### Calculated mean nearest-neighbour distance and lattice parameter c for crystals of the CdI2 type

For 11 crystals of the CdI2 type I computed the mean nearest-neighbour distance and lattice parameter c using CHGNet 0.3.0 as implemented in the chgnet package. The values are collected below. Unlike the other columns, the mean atomic mass needs no calculation, since the formula fixes it.

| crystal | mean nearest-neighbour distance (Å) | mean atomic mass (u) | c (Å) |
|---|---|---|---|
| Pt2Rh | 2.7604 | 164.4 | 6.81 |
| BaSi2 | 2.7382 | 64.5 | 5.44 |
| PdTe2 | 2.7270 | 120.5 | 5.29 |
| IrRu2 | 2.6782 | 131.5 | 6.66 |
| RhRu2 | 2.6629 | 101.7 | 6.63 |
| PtRu2 | 2.6548 | 132.4 | 6.73 |
| Cu2Ir | 2.6052 | 106.4 | 6.40 |
| Al2Cu | 2.5896 | 39.2 | 6.29 |
| Al2Co | 2.4471 | 37.6 | 6.00 |
| Nb2C | 2.2009 | 65.9 | 4.94 |
| Ti2O | 2.0907 | 37.2 | 4.78 |

Crystals with a larger mean nearest-neighbour distance mostly have a higher mean atomic mass as well, though not without exceptions. An exception I find is BaSi2, whose mean nearest-neighbour distance (2.7382 Å) is larger than that of PtRu2 (2.6548 Å) while its mean atomic mass (64.5 u) is lower than that of PtRu2 (132.4 u). I note that BaSi2 and PdTe2 share nearly the same mean nearest-neighbour distance (2.7382 Å, 2.7270 Å) but differ clearly in mean atomic mass (64.5 u, 120.5 u).